Values of gap between filled and empty levels and outward shift of the neighbours for 9 point defects in crystals that contain magnesium are given below. They were calculated with the unnamed code at the PBEsol level.

\begin{tabular}{lrrrr}
\hline
crystal & crystal structure & defect & gap between filled and empty levels (eV) & mean outward shift of neighbours (Å) \\
\hline
Mg3Zn2O5 & R-3m & Zn vacancy, cell of 39 atoms & 0.0 & 0.08 \\
MgAg2GeTe4 & I-42m & Mg-on-Ge antisite, cell of 32 atoms & 0.0 & 0.12 \\
MgCoGeO4 & Imma & O vacancy (next to 1 Co, 1 Ge and 2 Mg), cell of 27 atoms & 0.2 & -0.02 \\
Mg3TeO6 & R-3 & Te-on-Mg antisite, cell of 40 atoms & 0.6 & 0.22 \\
MgIn2O4 & spinel & O vacancy, cell of 27 atoms & 0.9 & 0.01 \\
KMgF3 & cubic perovskite & F vacancy, cell of 39 atoms & 1.0 & 0.01 \\
MgZn7O8 & P3m1 & O vacancy (site 7 of 8), cell of 47 atoms & 1.1 & -0.23 \\
MgGaInTe4 & I-4 & Ga-on-In antisite, cell of 35 atoms & 1.3 & -0.16 \\
Mg2Zn5O7 & R3m & O vacancy (site 3 of 7), cell of 41 atoms & 1.3 & -0.21 \\
\hline
\end{tabular}

Crystals with a larger outward shift of the neighbours mostly have a smaller gap between filled and empty levels. Compare the Te-on-Mg antisite in Mg3TeO6 with the Zn vacancy in Mg3Zn2O5. The outward shift of the neighbours is 0.22 Å for the Te-on-Mg antisite in Mg3TeO6 and 0.08 Å for the Zn vacancy in Mg3Zn2O5. The gap between filled and empty levels is 0.6 eV for the Te-on-Mg antisite in Mg3TeO6 and 0.0 eV for the Zn vacancy in Mg3Zn2O5, so the Te-on-Mg antisite in Mg3TeO6 has the larger gap between filled and empty levels despite its larger outward shift of the neighbours. The Te-on-Mg antisite in Mg3TeO6 has the largest outward shift of the neighbours in the table, at 0.22 Å. The O vacancy in MgZn7O8 has the smallest, at -0.23 Å.